The table below lists the band gap, effective hole mass and formation energy of 12 crystals of space group I-4m2, calculated with r2SCAN in the unnamed plane-wave code.

\begin{tabular}{lrrr}
\hline
crystal & band gap (eV) & hole mass (mₑ) & formation energy (eV/atom) \\
\hline
ThHfSi2O8 & 5.22 & 1.2 & -3.4730 \\
Ca2CrWO8 & 3.15 & 7.9 & -2.6754 \\
ZrTiO4 & 2.62 & 2.7 & -3.4836 \\
AlGa4As3P2 & 1.72 & 0.2 & -0.5125 \\
Zn5TeS4 & 1.55 & 0.5 & -0.8708 \\
Al2CuPSe2 & 1.32 & 0.5 & -0.7439 \\
TiSi4C5 & 1.29 & 0.6 & -0.2798 \\
Al2CuAsTe2 & 1.19 & 0.3 & -0.4790 \\
K5BaSrSb3 & 0.93 & 0.7 & -0.7815 \\
Zn2Cd3TeS4 & 0.84 & 0.5 & -0.7843 \\
In3AsP2 & 0.68 & 0.1 & -0.3760 \\
AlGa4Sb5 & 0.63 & 0.1 & -0.2367 \\
\hline
\end{tabular}

ThHfSi2O8 has the largest band gap in the set, at 5.22 eV, while the smallest band gap belongs to AlGa4Sb5, at 0.63 eV. Where the formation energy is higher, the band gap is usually smaller. Compare AlGa4As3P2 and Zn2Cd3TeS4. The formation energy of AlGa4As3P2 (-0.5125 eV/atom) is higher than that of Zn2Cd3TeS4 (-0.7843 eV/atom), but the band gap of AlGa4As3P2 (1.72 eV) is larger than that of Zn2Cd3TeS4 (0.84 eV). ThHfSi2O8 and ZrTiO4 have nearly the same formation energy (-3.4730 eV/atom and -3.4836 eV/atom), but their band gap differs clearly: 5.22 eV against 2.62 eV. The 3 crystals that contain oxygen have a mean band gap of 3.66 eV, compared with 1.13 eV for the rest.